The density and mean nearest-neighbour distance of crystals that contain zirconium

This table gives calculated density and mean nearest-neighbour distance for 9 crystals that contain zirconium. The method is PET-OMat-S, and the program is UPET 0.3.1. No calculation enters the mean atomic mass, which is fixed by the formula of each crystal.

\begin{tabular}{lrrrr}
\hline
crystal & structure & density (g/cm³) & mean nearest-neighbour distance (Å) & mean atomic mass (u) \\
\hline
Zr2AgPt & P4/mmm & 10.29 & 2.9165 & 121 \\
ZrTa6C7 & R-3m & 13.07 & 2.2428 & 90 \\
ZrHf3Si4Ge4 & C222 & 8.28 & 2.6889 & 86 \\
ZrWN2 & P6\_3/mmc & 11.27 & 2.2366 & 76 \\
ZrHfAl2Fe2 & P-62m & 7.73 & 2.5658 & 73 \\
ZrHf2TiO8 & Amm2 & 7.78 & 2.0014 & 52 \\
Ba2ZrTiO6 & Pmm2 & 5.89 & 2.1590 & 51 \\
SrCaZrVO6 & F-43m & 4.69 & 2.1354 & 37 \\
ZrSiC2 & Cm & 4.84 & 1.9989 & 36 \\
\hline
\end{tabular}

There is a tendency for the mean atomic mass to be higher in crystals whose mean nearest-neighbour distance is larger. ZrHf3Si4Ge4 and ZrTa6C7 go against the tendency. With 2.6889 Å against 2.2428 Å, the mean nearest-neighbour distance of ZrHf3Si4Ge4 is larger, while its mean atomic mass, 86 u, is lower than that of ZrTa6C7, 90 u. The largest mean nearest-neighbour distance belongs to Zr2AgPt (2.9165 Å), the smallest mean nearest-neighbour distance to ZrSiC2 (1.9989 Å).